Below are the maximum shift of a host atom, defect formation energy and outward shift of the neighbours of 16 point defects in crystals that contain tungsten. The values are results of r2SCAN calculations carried out with the unnamed plane-wave code.

```
crystal  crystal structure                                                              defect  max. shift of a host atom (Å)  defect formation energy (eV)  mean outward shift of neighbours (Å)
WSnO4               I4_1md                                         W vacancy, cell of 23 atoms                          0.453                           0.7                                 0.256
WMoS4                    –                            S-on-W antisite, sheet, cell of 36 atoms                          0.111                           6.4                                 0.070
HfWCN                 P3m1                                         C vacancy, cell of 35 atoms                          0.039                           2.5                                 0.029
TaW2                  Fmmm                                  Ta-on-W antisite, cell of 36 atoms                          0.024                           0.2                                 0.012
NbAl6W              P4/mmm    Nb-on-Al antisite (next to 8 Al, 2 Nb and 2 W), cell of 32 atoms                          0.137                           1.1                                 0.010
WMoN2               Pmc2_1                                        Mo vacancy, cell of 31 atoms                          0.142                           0.4                                 0.004
Nb4WCN4               P3m1                           N vacancy (site 3 of 4), cell of 39 atoms                          0.055                           3.7                                 0.003
W2MoSi6               C2/m                 Si vacancy (next to 5 Si and 5 W), cell of 26 atoms                          0.107                           2.9                                −0.016
WMo                   C2/m                  W vacancy (next to 2 Mo and 6 W), cell of 23 atoms                          0.036                           3.5                                −0.016
TaW2Si6               C2/m                 Si vacancy (next to 5 Si and 5 W), cell of 26 atoms                          0.119                           2.8                                −0.019
NbW3                P4/mmm                           W vacancy (next to 8 W), cell of 31 atoms                          0.023                           5.0                                −0.022
WSiGe                 C2/m                                 Si-on-Ge antisite, cell of 36 atoms                          0.028                          −0.6                                −0.023
TaW2N3               P-6m2                           N vacancy (next to 6 W), cell of 23 atoms                          0.049                          −0.5                                −0.032
W4Si7Ge               Amm2                 W vacancy (next to 3 Ge and 7 Si), cell of 35 atoms                          0.167                           2.7                                −0.037
WB                I4_1/amd                                         B vacancy, cell of 31 atoms                          0.038                          −0.3                                −0.038
W2B                 I4/mcm  W vacancy, −2% biaxial strain in the (001) plane, cell of 23 atoms                          0.101                           2.1                                −0.042
```

No clear relation between the outward shift of the neighbours and the maximum shift of a host atom can be seen in this table. The W vacancy in WSnO4 has the largest maximum shift of a host atom (0.453 Å) and the W vacancy in NbW3 the smallest (0.023 Å). The defect energies refer to neutral defects, with atoms exchanged with the pure elements.